Each row of the table is one of 14 films that contain boron. The columns give the surface energy and density of states near the Fermi level from r2SCAN calculations. GPAW was used for all of them.

```
crystal       crystal structure    film  surface energy (J/m²)  DOS within 0.2 eV of the Fermi level (states/eV per atom)
HfTaB2(110)              P4/mmm   9.3 Å                  2.265                                                      0.540
YNi2B2C(100)             I4/mmm   3.5 Å                  2.295                                                      0.519
MoB2(11-20)              P6/mmm   7.5 Å                  2.319                                                      0.642
TaB2(11-20)              P6/mmm   6.2 Å                  2.357                                                      0.201
RuB2(100)                  Pmmn   5.7 Å                  2.643                                                      0.334
LaB6(110)                 Pm-3m  11.7 Å                  2.881                                                      0.197
ZrB2(10-11)              P6/mmm   6.5 Å                  2.921                                                      0.299
AlRe2B2(110)               Cmmm   8.8 Å                  2.942                                                      0.537
ZrBeB(11-20)              P-6m2   5.1 Å                  3.028                                                      0.400
TaNiB2(001)                Pnma   8.1 Å                  3.124                                                      0.518
WB2(10-10)             P6_3/mmc  10.1 Å                  3.289                                                      0.207
W2B(101)                 I4/mcm   5.4 Å                  3.485                                                      0.678
V3B2(100)                P4/mbm  11.4 Å                  4.088                                                      0.557
CrB4(010)                  Pnnm  10.9 Å                  4.239                                                      0.278
```

The highest density of states near the Fermi level in the table is that of W2B(101). The lowest is that of LaB6(110). There is no clear tendency linking the surface energy to the density of states near the Fermi level here. MoB2(11-20) and TaB2(11-20) are a useful pair. They share nearly the same surface energy (2.319 J/m² and 2.357 J/m²). Yet their density of states near the Fermi level is clearly different (0.642 states/eV per atom and 0.201 states/eV per atom).